# Germanium vacancies: outward shift of the neighbours and maximum shift of a host atom

For 7 germanium vacancies, the outward shift of the neighbours and maximum shift of a host atom were calculated with Tersoff using LAMMPS 22 Jul 2025, and the results are given below.

```
crystal	crystal structure	defect	mean outward shift of neighbours (Å)	max. shift of a host atom (Å)
SiGe3	C2/m	Ge vacancy (next to 2 Ge and 2 Si), cell of 31 atoms	0.16	0.207
SiGe5	Imm2	Ge vacancy (next to 2 Ge and 2 Si), cell of 29 atoms	0.15	0.201
SiGe	R3m	Ge vacancy (next to 1 Ge and 3 Si), +2.4% biaxial strain in the (0001) plane, cell of 31 atoms	0.24	0.283
Si2Ge	P3m1	Ge vacancy (next to 4 Ge), cell of 35 atoms	0.07	0.142
Si3Ge	P-4m2	Ge vacancy, cell of 63 atoms	0.19	0.191
SiGe2	I4_1/amd	Ge vacancy, cell of 29 atoms	0.15	0.184
Si5Ge3	Amm2	Ge vacancy (site 1 of 2), cell of 31 atoms	0.16	0.182
```

The largest maximum shift of a host atom in the table belongs to the Ge vacancy in SiGe, at 0.283 Å, and the smallest to the Ge vacancy in Si2Ge, at 0.142 Å. Crystals with a larger outward shift of the neighbours mostly have a larger maximum shift of a host atom as well. The Ge vacancy in Si5Ge3 and the Ge vacancy in SiGe5 go against this tendency. The outward shift of the neighbours of the Ge vacancy in Si5Ge3 is larger (0.16 Å against 0.15 Å), yet its maximum shift of a host atom is smaller: 0.182 Å against 0.201 Å.